## Table of mean nearest-neighbour distance and minimum direct gap for single layers

All entries in the table come from LDA calculations in CP2K and give the mean nearest-neighbour distance and minimum direct gap of 14 single layers.

```
crystal    mean nearest-neighbour distance (Å)  minimum direct gap (eV)
SbP                                      2.397                    0.355
GaInSe3                                  2.477                    0.357
Ti2BrN2Cl                                2.145                    0.497
SnBiSbS4                                 2.740                    0.848
Sb2TeSeS                                 2.805                    1.061
GaBCO                                    1.744                    1.383
GaIn3Te4                                 2.697                    1.492
GaIn3Se4                                 2.551                    1.726
InI3                                     2.899                    1.831
BiTeCl                                   2.933                    1.878
TiGeO3                                   1.907                    1.940
GaIn3S4                                  2.425                    2.037
GeIBr                                    2.846                    2.709
CdPbO2                                   2.209                    2.885
```

No clear trend connects mean nearest-neighbour distance with minimum direct gap in this set. For SbP and GaIn3S4, the mean nearest-neighbour distance is almost the same, 2.397 Å and 2.425 Å, whereas the minimum direct gap is clearly different, 0.355 eV and 2.037 eV. Values of minimum direct gap range from 0.355 eV for SbP to 2.885 eV for CdPbO2.